Calculated with PBEsol in GPAW, the surface energy, mean nearest-neighbour distance, density of states near the Fermi level and work function of 7 films with (311) faces are collected in the table below.

```
crystal	crystal structure	film	surface energy (J/m²)	mean nearest-neighbour distance (Å)	DOS within 0.2 eV of the Fermi level (states/eV per atom)	work function (eV)
AuGe2(311)	fluorite	7.5 Å	0.69	2.5924	0.341	4.565
Cu(311)	fcc	9.7 Å	1.89	2.4754	0.327	4.600
Pt(311)	fcc	5.9 Å	2.17	2.5281	1.190	5.998
Nb(311)	bcc	4.5 Å	2.69	2.6160	1.321	3.769
Rh(311)	fcc	17.1 Å	2.83	2.6355	1.462	4.935
Ta(311)	bcc	5.4 Å	3.08	2.6681	1.452	3.885
Mo(311)	bcc	3.8 Å	3.26	2.3935	1.025	4.269
```

As a rule, a larger mean nearest-neighbour distance goes with a higher density of states near the Fermi level in this table, though not in every case. Against the tendency, AuGe2(311) has a larger mean nearest-neighbour distance than Pt(311) (2.5924 Å against 2.5281 Å) and still a density of states near the Fermi level that is lower, 0.341 states/eV per atom against 1.190 states/eV per atom. Of all entries, Ta(311) has the largest mean nearest-neighbour distance, at 2.6681 Å, and Mo(311) the smallest, at 2.3935 Å.